### Calculated density, minimum direct gap and lattice parameter a for crystals of space group P3m1 that contain bromine

For 8 crystals of space group P3m1 that contain bromine, we compute the density, minimum direct gap and lattice parameter a with LDA, using SIESTA, and collect the results in the table below. We obtain the mean atomic mass from the formula, not from the calculations.

\begin{tabular}{lrrrr}
\hline
crystal & mean atomic mass (u) & density (g/cm³) & minimum direct gap (eV) & a (Å) \\
\hline
Li3Ag3I5Br & 88.24 & 5.89 & 1.497 & 4.15 \\
Cu5AuBr6 & 82.84 & 6.21 & 0.416 & 3.90 \\
CuAgBr2 & 82.81 & 5.71 & 0.680 & 3.99 \\
MgIBr & 77.04 & 4.48 & 3.286 & 3.95 \\
Na2CuBr2Cl & 50.80 & 4.07 & 1.880 & 3.89 \\
Li3Ag3BrCl5 & 50.13 & 4.63 & 1.524 & 3.64 \\
Li2CuBr2Cl & 45.45 & 4.31 & 2.577 & 3.70 \\
Mg2BrCl3 & 39.14 & 2.96 & 4.601 & 3.64 \\
\hline
\end{tabular}

- The minimum direct gap ranges from 0.416 eV for Cu5AuBr6 up to 4.601 eV for Mg2BrCl3.
- Most crystals follow one pattern here: the higher the density, the smaller the minimum direct gap.
- Compared with Na2CuBr2Cl, MgIBr goes against the trend. It has a higher density, 4.48 g/cm³ instead of 4.07 g/cm³, and still its minimum direct gap of 3.286 eV is larger than the 1.880 eV of Na2CuBr2Cl.
- Taking the 4 crystals that contain copper as one group, we obtain a mean minimum direct gap of 1.388 eV. The other crystals give 2.727 eV.

Some of these crystals exist only on paper, and calculations like these do not reveal whether all of them can be made.